## Values of electron affinity and band gap in films with (110) faces

The table lists the electron affinity and band gap of 14 films with (110) faces. All values come from calculations with LDA in VASP 6.6.1.

\begin{tabular}{lrrrr}
\hline
crystal & crystal structure & film & electron affinity (eV) & band gap (eV) \\
\hline
CdTe(110) & zinc blende & 11.4 Å & 4.120 & 1.26 \\
AlP(110) & zinc blende & 5.8 Å & 5.395 & 0.34 \\
CsKO(110) & half-Heusler & 9.3 Å & 1.387 & 1.14 \\
SrF2(110) & fluorite & 8.0 Å & 1.129 & 5.76 \\
BN(110) & zinc blende & 5.1 Å & 4.326 & 2.39 \\
GaAs(110) & Pa-3 & 9.7 Å & 4.551 & 0.33 \\
MgZnO2(110) & P4/mmm & 6.3 Å & 3.454 & 1.26 \\
Si2N2O(110) & Cmc2\_1 & 4.7 Å & 3.680 & 3.35 \\
Ga3B2N5(110) & – & 8 Å, B at the surface & 4.941 & 1.30 \\
Pb5SeS4(110) & I4/mmm & 8.8 Å & 3.870 & 0.68 \\
AgGaS2(110) & I-42d & 5.9 Å & 4.559 & 1.65 \\
ZnSe(110) & zinc blende & 5.9 Å & 3.999 & 1.82 \\
ScAlN2(110) & P4/mmm & 10.7 Å & 2.724 & 1.14 \\
AlN(110) & zinc blende & 4.6 Å & 3.768 & 1.62 \\
\hline
\end{tabular}

AlP(110) shows the largest electron affinity in the table, at 5.395 eV, while SrF2(110) shows the smallest electron affinity, at 1.129 eV. Knowing the electron affinity of a crystal here says little about its band gap.